Below are the formation energy, elastic constant C44 and elastic constant C12 of 13 crystals of space group Pm-3m. They were calculated, not measured. The method was PET-MAD-S 1.6, and the program was UPET 0.3.1.

```
crystal   formation energy (eV/atom)  C44 (GPa)  C12 (GPa)
Ca3AsBr3                       -2.13       18.6       10.4
Ti3AlGe                         0.21        4.2       12.6
La4SbAs3                       -1.71       29.2       15.1
Lu4Bi3P                        -0.99       25.2       16.5
Y3ScP4                         -1.81       46.6       22.4
Y4PS3                          -2.23       25.9       24.8
Sc3InC                         -0.84       78.9       40.2
Lu4PN3                         -1.76      117.0       44.7
Ba3CdF8                        -3.74       16.9       46.3
TaNb3C4                        -0.70       77.2       62.5
Hf4C3N                         -1.38      152.4       74.5
YSc3N                          -0.68       53.0       76.1
Hf4BC3                         -0.94      143.9       77.5
```

The formation energy ranges from -3.74 eV/atom for Ba3CdF8 to 0.21 eV/atom for Ti3AlGe. A crystal's formation energy gives no clear hint of its elastic constant C44 in this set.